The table below lists the outward shift of the neighbours and maximum atomic spin moment of 6 silver vacancies, all calculated with PBE in VASP.

```json
[
  {"crystal": "GaInAg2S4", "crystal structure": "I-4", "defect": "Ag vacancy (site 2 of 2), cell of 31 atoms", "mean outward shift of neighbours (Å)": -0.12, "max. spin moment of an atom (μB)": 0.0},
  {"crystal": "LiTa2AgO6", "crystal structure": "R3", "defect": "Ag vacancy, cell of 39 atoms", "mean outward shift of neighbours (Å)": -0.01, "max. spin moment of an atom (μB)": 0.1},
  {"crystal": "Na2CuAgO4", "crystal structure": "Amm2", "defect": "Ag vacancy, +0.5% biaxial strain in the (100) plane, cell of 31 atoms", "mean outward shift of neighbours (Å)": 0.04, "max. spin moment of an atom (μB)": 0.5},
  {"crystal": "AlAgO2", "crystal structure": "R-3m", "defect": "Ag vacancy, cell of 27 atoms", "mean outward shift of neighbours (Å)": 0.05, "max. spin moment of an atom (μB)": 0.1},
  {"crystal": "CdAg2O4", "crystal structure": "I4_1/amd", "defect": "Ag vacancy, cell of 27 atoms", "mean outward shift of neighbours (Å)": 0.08, "max. spin moment of an atom (μB)": 0.4},
  {"crystal": "VAlAg2O4", "crystal structure": "P-3m1", "defect": "Ag vacancy, cell of 31 atoms", "mean outward shift of neighbours (Å)": 0.11, "max. spin moment of an atom (μB)": 1.6}
]
```

Of the crystals in the table, the Ag vacancy in VAlAg2O4 has the largest maximum atomic spin moment, 1.6 μB, and the Ag vacancy in GaInAg2S4 has the smallest, 0.0 μB. In most cases, the crystal with the larger outward shift of the neighbours also has the larger maximum atomic spin moment. The tendency does not hold for the Ag vacancy in AlAgO2 and the Ag vacancy in Na2CuAgO4. The outward shift of the neighbours of the Ag vacancy in AlAgO2 is larger, 0.05 Å against 0.04 Å, but its maximum atomic spin moment, 0.1 μB, is smaller than that of the Ag vacancy in Na2CuAgO4, 0.5 μB.